Substitution energy and distance to the site's neighbours across a set of point defects in crystals that contain niobium

Here we look at 13 point defects in crystals that contain niobium. For each one, the table gives the substitution energy and distance to the site's neighbours, calculated with PBEsol using the unnamed code.

| crystal | crystal structure | defect | substitution energy (eV) | mean distance to neighbours (Å) |
|---|---|---|---|---|
| NbSi3C4 | P3m1 | B-doped, cell of 32 atoms | 0.8 | 2.072 |
| BaNb3O6 | R3m | Ta-doped, cell of 30 atoms | 0.0 | 2.080 |
| Nb6AlSiC4 | P-6m2 | B-doped, cell of 48 atoms | 0.0 | 2.234 |
| HfTaNb4N6 | Amm2 | O-doped, cell of 24 atoms | -0.8 | 2.246 |
| TaNbN2 | P-6m2 | S-doped, cell of 48 atoms | 3.5 | 2.334 |
| NbVC2 | P-6m2 | S-doped, cell of 36 atoms | -2.0 | 2.342 |
| ScNbO4 | P2/c | La-doped, cell of 24 atoms | 0.5 | 2.373 |
| Nb2AsP | Imm2 | S-doped, cell of 36 atoms | -1.0 | 2.541 |
| NbWSi3Ge | Pm | Ga-doped, cell of 24 atoms | 0.7 | 2.699 |
| Nb2FePtSn2 | I-42d | P-doped, cell of 24 atoms | 0.1 | 2.763 |
| Ta2NbAl12W | Pmmm | Ge-doped, cell of 32 atoms | 0.6 | 2.781 |
| NbCoTe2 | – | Mg-doped, sheet, cell of 32 atoms | 0.2 | 2.841 |
| Nb2GaC | P6_3/mmc | Ge-doped, cell of 32 atoms | 0.0 | 2.955 |

Of all the crystals in the table, Ge-doped Nb2GaC has the largest distance to the site's neighbours, at 2.955 Å, and B-doped NbSi3C4 has the smallest distance to the site's neighbours, at 2.072 Å. It is natural to ask whether the substitution energy and the distance to the site's neighbours are linked. For the crystals in this table, there is no clear sign that they are. Each defect is neutral, and its energy is counted for atoms exchanged with the pure elements.